## Worked example: outward shift of the neighbours and defect formation energy of point defects in crystals that contain ruthenium

Here are 13 point defects in crystals that contain ruthenium together with their outward shift of the neighbours and defect formation energy. These values are calculated, not measured: the method is PBEsol, and the program is VASP.

```
crystal   crystal structure                                                                        defect  mean outward shift of neighbours (Å)  defect formation energy (eV)
Ru3Re              P6_3/mmc                                           Re-on-Ru antisite, cell of 24 atoms                                  0.00                          -0.1
NbRuO4                 Cmmm                                                  Ru vacancy, cell of 23 atoms                                  0.20                           0.8
ZrRuP                 P-62m                                            P-on-Ru antisite, cell of 27 atoms                                  0.00                           1.0
AlRu                   R-3m  Ru-on-Al antisite, −1.5% biaxial strain in the (111) plane, cell of 32 atoms                                  0.00                           1.2
Ir6Ru                  C2/m                         Ir vacancy (next to 11 Ir and 1 Ru), cell of 27 atoms                                 -0.02                           2.1
Pt5Ru3                 C2/m                          Ru vacancy (next to 4 Pt and 8 Ru), cell of 23 atoms                                 -0.02                           2.2
Al4CuRu                I422                                                  Ru vacancy, cell of 23 atoms                                 -0.05                           2.2
BaRu2P2              I4/mmm                                                  Ru vacancy, cell of 24 atoms                                 -0.09                           2.3
GaRu3              P6_3/mmc                                                  Ga vacancy, cell of 23 atoms                                 -0.06                           2.6
NbIrRu2              P4/mmm                                                  Ru vacancy, cell of 31 atoms                                  0.00                           2.7
Al2Ru                I4/mmm                                                  Al vacancy, cell of 26 atoms                                 -0.02                           2.8
Al3Ru2               I4/mmm                          Al vacancy (next to 9 Al and 5 Ru), cell of 24 atoms                                 -0.04                           3.1
Ir2RuWO8               Cmm2                                     O vacancy (site 2 of 4), cell of 23 atoms                                 -0.14                           3.5
```

Now compare outward shift of the neighbours with defect formation energy. On the whole, the crystals with a larger outward shift of the neighbours are the ones whose defect formation energy is lower. A departure from this is found for the Ru vacancy in NbIrRu2 and the Ir vacancy in Ir6Ru. Although the outward shift of the neighbours of the Ru vacancy in NbIrRu2 is larger (0.00 Å versus -0.02 Å), its defect formation energy is higher (2.7 eV versus 2.1 eV).

All defects here are neutral. Their energies refer to atoms exchanged with the pure elements.